Using the unnamed code with PBEsol, the minimum direct gap, Young's modulus and volume per atom were calculated for each of 14 crystals that contain tellurium, and the table records the results.

```
crystal,minimum direct gap (eV),Young's modulus (GPa),volume per atom (Å³)
Ge3TeSeS (P3m1),0.37,73,22.4
Sr5TeSe4 (I4/m),2.26,68,31.0
Zn3HgTe3S (Pmm2),0.50,58,27.1
Zn3TeS2 (P3m1),0.25,77,22.0
ZnHg2Te3 (C2),0.72,44,28.4
Al2CuAgTe4 (I-42m),0.59,55,28.3
Mg2TeSe (P-6m2),1.32,69,23.0
ZnTe2O5 (Pbcn),2.30,81,14.5
GePb4Te5 (R-3m),0.50,74,31.8
In4Te5O (Cm),0.52,27,33.8
Pb6Te2Se3S (P3m1),0.33,73,29.5
LaBiTeO2 (I4mm),1.25,88,20.6
Zn3PbTe4 (P6_3mc),1.03,11,31.8
Cd4HgTe5 (Imm2),0.32,38,34.2
```

The highest Young's modulus in the table belonged to LaBiTeO2, at 88 GPa, while Zn3PbTe4 had the lowest Young's modulus, at 11 GPa. On the whole, the volume per atom was smaller where the Young's modulus was higher.

This did not hold for GePb4Te5 and Zn3HgTe3S. Although the Young's modulus was higher for GePb4Te5 (74 GPa) than for Zn3HgTe3S (58 GPa), the volume per atom of GePb4Te5 (31.8 Å³) was larger than that of Zn3HgTe3S (27.1 Å³). The crystals Sr5TeSe4 and Mg2TeSe had nearly the same Young's modulus, 68 GPa and 69 GPa, but clearly different volumes per atom, 31.0 Å³ and 23.0 Å³. Calculations of this kind did not show whether all of these crystals can be made, and some of them exist only on paper.